## Surface energy and mean nearest-neighbour distance for a set of films with (110) faces

This table holds the surface energy and mean nearest-neighbour distance of 15 films with (110) faces. All values were computed in MACE at the MACE-MPA-0 level.

```json
[
  {"crystal": "Nb2Cr2CN(110)", "crystal structure": "P4mm", "film": "8.6 Å", "surface energy (J/m²)": 1.98, "mean nearest-neighbour distance (Å)": 2.01},
  {"crystal": "Fe2NiPt(110)", "crystal structure": "Pmmm", "film": "6.4 Å", "surface energy (J/m²)": 1.79, "mean nearest-neighbour distance (Å)": 2.53},
  {"crystal": "MoSiGe(110)", "crystal structure": "I4mm", "film": "4.6 Å", "surface energy (J/m²)": 1.55, "mean nearest-neighbour distance (Å)": 2.57},
  {"crystal": "Ni2AuIr(110)", "crystal structure": "Pmmm", "film": "6.5 Å", "surface energy (J/m²)": 1.49, "mean nearest-neighbour distance (Å)": 2.56},
  {"crystal": "ThBaTe4(110)", "crystal structure": "C2/m", "film": "11.4 Å", "surface energy (J/m²)": 0.43, "mean nearest-neighbour distance (Å)": 3.09},
  {"crystal": "GeSnO4(110)", "crystal structure": "I4_1md", "film": "4.7 Å", "surface energy (J/m²)": 0.85, "mean nearest-neighbour distance (Å)": 1.89},
  {"crystal": "AlNi(110)", "crystal structure": "CsCl type", "film": "12.1 Å", "surface energy (J/m²)": 1.57, "mean nearest-neighbour distance (Å)": 2.47},
  {"crystal": "MgO(110)", "crystal structure": "rock salt", "film": "7.5 Å", "surface energy (J/m²)": 2.06, "mean nearest-neighbour distance (Å)": 2.06},
  {"crystal": "Ni2PdPt(110)", "crystal structure": "Pmmm", "film": "6.5 Å", "surface energy (J/m²)": 1.63, "mean nearest-neighbour distance (Å)": 2.59},
  {"crystal": "YCu(110)", "crystal structure": "CsCl type", "film": "14.7 Å", "surface energy (J/m²)": 0.96, "mean nearest-neighbour distance (Å)": 2.89},
  {"crystal": "CdTe(110)", "crystal structure": "rock salt", "film": "12.9 Å", "surface energy (J/m²)": 0.24, "mean nearest-neighbour distance (Å)": 2.93},
  {"crystal": "Pt(110)", "crystal structure": "fcc", "film": "6.9 Å", "surface energy (J/m²)": 1.97, "mean nearest-neighbour distance (Å)": 2.70},
  {"crystal": "CuPt3(110)", "crystal structure": "Pmmm", "film": "4.5 Å", "surface energy (J/m²)": 1.48, "mean nearest-neighbour distance (Å)": 2.71},
  {"crystal": "MgAgSb(110)", "crystal structure": "half-Heusler", "film": "6.9 Å", "surface energy (J/m²)": 0.55, "mean nearest-neighbour distance (Å)": 2.80},
  {"crystal": "Al5NiAg2(110)", "crystal structure": "Pmm2", "film": "7.0 Å", "surface energy (J/m²)": 0.65, "mean nearest-neighbour distance (Å)": 2.62}
]
```

Crystals with a larger mean nearest-neighbour distance mostly have a lower surface energy, though not in every case. One case against the tendency: Pt(110) has a mean nearest-neighbour distance of 2.70 Å and GeSnO4(110) one of 1.89 Å, but the surface energy of Pt(110) (1.97 J/m²) is higher than that of GeSnO4(110) (0.85 J/m²). The largest mean nearest-neighbour distance in the set belongs to ThBaTe4(110) at 3.09 Å, the smallest to GeSnO4(110) at 1.89 Å. Ni2PdPt(110) and Al5NiAg2(110) have nearly the same mean nearest-neighbour distance, 2.59 Å and 2.62 Å, yet their surface energies clearly differ: 1.63 J/m² and 0.65 J/m².